Using the unnamed code with PBE, density, maximum zone-centre phonon frequency without LO shift and lattice parameter a were computed for 7 crystals of space group P2_13, and these values make up the table below. Unlike the other columns, the mean atomic mass comes from the chemical formula, not from the calculations.

| crystal | mean atomic mass (u) | density (g/cm³) | max. phonon at Γ, no LO shift (cm⁻¹) | a (Å) |
|---|---|---|---|---|
| FeSi | 41.97 | 6.335 | 462.26 | 4.448 |
| AlCo | 42.96 | 5.889 | 403.01 | 4.593 |
| CoSi | 43.51 | 6.645 | 420.86 | 4.431 |
| RuSi | 64.58 | 8.076 | 432.08 | 4.736 |
| CoGe | 65.78 | 8.772 | 284.80 | 4.636 |
| IrSi | 110.15 | 13.510 | 339.01 | 4.767 |
| AlPt | 111.03 | 12.415 | 327.69 | 4.916 |

Reading down the column, IrSi has the highest density, 13.510 g/cm³, and AlCo the lowest, 5.889 g/cm³. As a rule, though not without exceptions, a higher mean atomic mass goes together with a higher density in this table. Against the tendency, AlCo combines a higher mean atomic mass than FeSi (42.96 u against 41.97 u) with a density that is lower (5.889 g/cm³ against 6.335 g/cm³). Since density is mean atomic mass over volume per atom, the volume term decides here. The atoms of AlCo occupy 12.11 Å³ each, those of FeSi only 11.00 Å³, so AlCo is the less dense of the two despite its heavier atoms. Splitting the table helps. For the 3 crystals that contain cobalt, the mean density is 7.102 g/cm³, and for the remaining ones it is 10.084 g/cm³.